## Computed maximum zone-centre phonon frequency without LO shift, density and volume per atom of crystals that contain tin

I ran optB88-vdW calculations in SIESTA 5.4.2 for 10 crystals that contain tin, and the table gives the maximum zone-centre phonon frequency without LO shift, density and volume per atom that came out of them.

```
crystal             max. phonon at Γ, no LO shift (cm⁻¹)  density (g/cm³)  volume per atom (Å³)
ZnSnN2 (R-3m)                                        532             7.48                 11.77
Ag3Sn (Cu3Au type)                                   147             9.36                 19.61
MgCuPdSn (F-43m)                                     250             7.68                 16.92
SnPb3O (Pm-3m)                                       129             9.32                 26.96
ZrSnS4 (Imma)                                        322             3.88                 24.09
SnSe (Pnma)                                          173             5.74                 28.57
LiMgPdSn (F-43m)                                     354             6.10                 17.45
BaSn2PbO6 (Amm2)                                     670             7.66                 14.70
MgAgPdSn (F-43m)                                     214             8.02                 18.51
SnCN2 (R-3m)                                        1830             3.92                 16.81
```

The highest maximum zone-centre phonon frequency without LO shift in the table belongs to SnCN2, at 1830 cm⁻¹, and the lowest to SnPb3O, at 129 cm⁻¹. A larger volume per atom usually goes with a lower maximum zone-centre phonon frequency without LO shift here. Compare ZrSnS4 with MgAgPdSn. Although ZrSnS4 has the larger volume per atom, 24.09 Å³ against 18.51 Å³, its maximum zone-centre phonon frequency without LO shift of 322 cm⁻¹ is higher than that of MgAgPdSn, 214 cm⁻¹. Compare MgCuPdSn with SnCN2. With 16.92 Å³ and 16.81 Å³, the two are almost alike in volume per atom, yet the maximum zone-centre phonon frequency without LO shift is 250 cm⁻¹ for MgCuPdSn and 1830 cm⁻¹ for SnCN2.